### Crystals of space group P2_1 and their calculated volume per atom and Debye temperature

Using SevenNet-l3i5 in SevenNet, we obtain the volume per atom and Debye temperature of 15 crystals of space group P2_1. The table below lists the results.

```
crystal	volume per atom (Å³)	elastic Debye temperature (K)
NbAlO4	10.210	640.42
AlGaInN3	12.590	541.02
ZrHf3O8	11.834	477.84
Cr2AlAs	13.712	426.58
NiRuSi2	12.355	425.30
WMoO6	14.492	402.95
CoNiSiGe	11.914	367.65
NiRuSiGe	13.093	362.26
CoIrSi2	12.332	333.44
Ru2SiGe	14.056	325.33
GaCo2As	12.609	315.19
HfSi2SnO8	20.543	274.82
Ga2FeCo	13.003	261.45
FeCoSn2	16.235	261.40
CoPdGe2	14.512	220.12
```

Where the Debye temperature is higher, the volume per atom is mostly smaller. The tendency does not hold for Cr2AlAs and CoIrSi2. With 426.58 K against 333.44 K, Cr2AlAs has the higher Debye temperature, yet its volume per atom is larger: 13.712 Å³ against 12.332 Å³. WMoO6 and GaCo2As form a further exception: WMoO6 has the higher Debye temperature (402.95 K against 315.19 K), yet its volume per atom of 14.492 Å³ is larger than the 12.609 Å³ of GaCo2As. The volume per atom is largest for HfSi2SnO8, at 20.543 Å³, and smallest for NbAlO4, at 10.210 Å³.